Calculations with PBE in VASP 6.6.1 supply the minimum optical phonon frequency and static permittivity of 6 crystals of space group P-3m1, which the following table sets side by side.

\begin{tabular}{lrr}
\hline
crystal & min. optical phonon at Γ (cm⁻¹) & static relative permittivity \\
\hline
SrMg2N2 & 131 & 18.6 \\
SrMg2As2 & 103 & 15.5 \\
Mg2ZnO3 & 130 & 15.4 \\
Lu2SO2 & 102 & 14.1 \\
Rb2ZrF6 & -27 & 10.1 \\
Rb2TiF6 & 56 & 8.9 \\
\hline
\end{tabular}

Crystals with a higher minimum optical phonon frequency mostly have a higher static permittivity as well. With a minimum optical phonon frequency of 130 cm⁻¹, Mg2ZnO3 outranks SrMg2As2 at 103 cm⁻¹. Its static permittivity, however, comes out lower: 15.4 for Mg2ZnO3 against 15.5 for SrMg2As2. No crystal here has a minimum optical phonon frequency above that of SrMg2N2, 131 cm⁻¹, and none falls below that of Rb2ZrF6, −27 cm⁻¹. The phonon table follows a common convention: it writes imaginary frequencies as negative values. Any such value signals that the structure is not stable as it stands.